Listed here are 9 films that contain sulfur together with their surface energy and mean nearest-neighbour distance, each calculated with SevenNet-0 in SevenNet 0.13.0.

| crystal | crystal structure | film | surface energy (J/m²) | mean nearest-neighbour distance (Å) |
|---|---|---|---|---|
| Si2P2S(010) | Cmc2_1 | 6.3 Å | 0.18 | 2.202 |
| Ni2SeS(11-20) | P-6m2 | 3.6 Å | 0.00 | 2.229 |
| VS(100) | Pnma | 8.8 Å | 0.99 | 2.299 |
| TiSnS4(110) | Imma | 10.2 Å | 0.26 | 2.399 |
| Ag2S(100) | Cmcm | 9.2 Å | 0.14 | 2.436 |
| Ga3SbS4(100) | I4/mmm | 8.2 Å | -0.09 | 2.549 |
| ScS(001) | rock salt | 12.9 Å | 0.47 | 2.559 |
| SnPb4Se3S2(11-20) | R-3m | 4.2 Å | 0.14 | 2.740 |
| CdPb2SeS2(10-10) | P-3m1 | 10.7 Å | 0.28 | 2.742 |

Within this set, the mean nearest-neighbour distance shows no evident dependence on the surface energy. The highest surface energy in the table belongs to VS(100), at 0.99 J/m². The lowest belongs to Ga3SbS4(100), at -0.09 J/m².